This table collects calculated longitudinal speed of sound, Debye temperature and formation energy for 9 crystals that contain beryllium. All values come from PET-MAD-S 1.6+D3(BJ) calculations carried out in UPET.

```
crystal,structure,longitudinal speed of sound (km/s),elastic Debye temperature (K),formation energy (eV/atom)
Be3CdSeS3,P3m1,6.0,425.9,-1.0105
ZnBeGaCuS4,I-4,5.9,407.9,-0.9750
BeCdSeS,P3m1,4.6,282.0,-0.7665
Zn2BeHg3Te6,Cm,3.2,172.0,-0.3189
Zn3Be2SeS4,R3m,5.9,411.1,-1.0484
BeCdSeS,R3m,4.7,303.1,-0.8701
Be3HgSe2S2,Pmm2,5.0,349.1,-0.8353
MgBeHgS3,P3m1,4.6,266.0,-0.9739
BeCu2SiSeS3,Cm,5.9,407.6,-0.7016
```

In this table the highest formation energy belongs to Zn2BeHg3Te6 (-0.3189 eV/atom) and the lowest to Zn3Be2SeS4 (-1.0484 eV/atom). As a rule, though not without exceptions, the crystals whose Debye temperature is higher have the lower formation energy. Compared with MgBeHgS3, BeCu2SiSeS3 has the higher Debye temperature (407.6 K against 266.0 K) and yet the higher formation energy (-0.7016 eV/atom against -0.9739 eV/atom). The Debye temperatures of Zn3Be2SeS4 and BeCu2SiSeS3, 411.1 K and 407.6 K, are nearly equal, whereas their formation energies, -1.0484 eV/atom and -0.7016 eV/atom, are distinctly apart.